Calculations with PET-OMat-S in UPET 0.3.1 give the formation energy and elastic constant C13 listed below for 9 crystals that contain gallium.

| crystal | structure | formation energy (eV/atom) | C13 (GPa) |
|---|---|---|---|
| Sc4AlGa3N8 | P3m1 | -1.177 | 107.92 |
| YGaN2 | R-3m | -0.819 | 87.23 |
| Ti4ZnGaC2 | P-6m2 | -0.693 | 54.53 |
| LaGaNi2Si | I4mm | -0.662 | 90.28 |
| Al4GaIn7N12 | P3m1 | -0.404 | 73.73 |
| Mn2Al2GaSi | P4mm | -0.251 | 63.32 |
| AlGa5Sb3As3 | R3 | -0.205 | 20.35 |
| Ga2SbAs2P | I-4m2 | -0.032 | 42.97 |
| ScGa3C3 | P-6m2 | 0.595 | 38.11 |

The table shows a tendency for the elastic constant C13 to be lower in crystals whose formation energy is higher. One exception concerns Al4GaIn7N12 and Ti4ZnGaC2. The formation energy is higher for Al4GaIn7N12 (-0.404 eV/atom) than for Ti4ZnGaC2 (-0.693 eV/atom), while the elastic constant C13 of Al4GaIn7N12, at 73.73 GPa, is higher than that of Ti4ZnGaC2, at 54.53 GPa.